## Crystals of space group P2/m that contain nitrogen: calculated lattice parameter b and lattice parameter a

We used GPAW with PBE to calculate the lattice parameter b and lattice parameter a of 13 crystals of space group P2/m that contain nitrogen, and the table summarizes what came out. The column of mean atomic masses is derived from the formulas, not from the calculations.

```
crystal     mean atomic mass (u)   b (Å)   a (Å)
VCrW2N4                    65.83  2.8050  4.8272
HfWMo2N4                   76.28  2.9244  4.9914
Ti8Al4CN3                  34.06  3.0153  5.2220
ScAlGa2N4                  33.43  3.0604  5.2272
HfTi2VN4                   47.65  3.0657  5.2596
Ti2TaNbN4                  53.20  3.0537  5.3001
ScAlGaInN4                 39.06  3.1256  5.3489
HfTi2TaN4                  63.90  3.0945  5.3498
HfTi2NbN4                  52.89  3.0882  5.3521
ZrHfTi2N4                  52.68  3.1368  5.3843
ScAlIn2N4                  44.70  3.1985  5.5171
ZrHf2NbN4                  74.64  3.1942  5.5370
Zr2HfN3                    67.16  3.2284  5.6047
```

The lattice parameter b is largest for Zr2HfN3 (3.2284 Å) and smallest for VCrW2N4 (2.8050 Å). The lattice parameter b tends to follow the lattice parameter a, being larger for most crystals whose lattice parameter a is larger. HfTi2NbN4 and ScAlGaInN4 go against this tendency: with a lattice parameter a of 5.3521 Å, HfTi2NbN4 exceeds ScAlGaInN4 (5.3489 Å) in this respect, yet its lattice parameter b, 3.0882 Å, is smaller than that of ScAlGaInN4, 3.1256 Å.